The distance to the site's neighbours and change in volume per atom shown here for 18 point defects in crystals that contain molybdenum were not measured but calculated, with PET-OMat-S as implemented in UPET.

| crystal | crystal structure | defect | mean distance to neighbours (Å) | change in volume (%) |
|---|---|---|---|---|
| NbCrMo2N4 | P-6m2 | Mn-doped, cell of 32 atoms | 2.13 | 0.838 |
| WMo3N4 | P-3m1 | Ta-doped, cell of 32 atoms | 2.23 | 0.453 |
| PtMo3 | Pm-3n | W-doped, cell of 32 atoms | 2.91 | 0.093 |
| HfMoN2 | P-6m2 | 5.56% C | 2.21 | 0.254 |
| WMoC2 | Pmm2 | 25% P | 2.33 | 10.248 |
| Li6MoGeO8 | P2 | 6.25% F | 2.15 | 0.774 |
| MoSi4C5 | P3m1 | N-doped, cell of 40 atoms | 2.01 | -0.360 |
| GaMo3 | Pm-3n | Si-doped, cell of 32 atoms | 2.75 | -0.407 |
| W2MoSi4Ge2 | Imm2 | Bi-doped, cell of 27 atoms | 2.79 | 4.043 |
| MoPb2 | P6_422 | In-doped, cell of 27 atoms | 3.28 | -0.806 |
| MoSiC2 | P3m1 | Sb-doped, cell of 32 atoms | 2.10 | 2.921 |
| WMoSi4 | P2 | 8.33% P | 2.63 | 0.005 |
| TaMoN2 | P-6 | 11.1% Nb | 2.18 | 0.091 |
| HfMoCN | P3m1 | 11.1% Sn | 2.32 | 1.607 |
| AlPtMo6 | Pm-3 | In-doped, cell of 32 atoms | 2.85 | 1.081 |
| WMoN2 | Pmm2 | 6.25% S | 2.34 | 2.577 |
| TiMoN2 | P-6 | 16.7% Nb | 2.16 | 0.971 |
| NbMoN2 | Pmm2 | W-doped, cell of 32 atoms | 2.19 | -0.403 |

The distance to the site's neighbours ranged from 2.01 Å for N-doped MoSi4C5 to 3.28 Å for In-doped MoPb2. Ordering the crystals by change in volume per atom did not bring their distance to the site's neighbours into any evident pattern. With values of change in volume per atom of -0.407 % and -0.403 %, Si-doped GaMo3 and W-doped NbMoN2 were almost alike in this respect, yet their distance to the site's neighbours was clearly different: 2.75 Å for Si-doped GaMo3 and 2.19 Å for W-doped NbMoN2. Among the crystals in the table, 8 contain nitrogen. Their mean distance to the site's neighbours was 2.22 Å, while that of the others was 2.58 Å.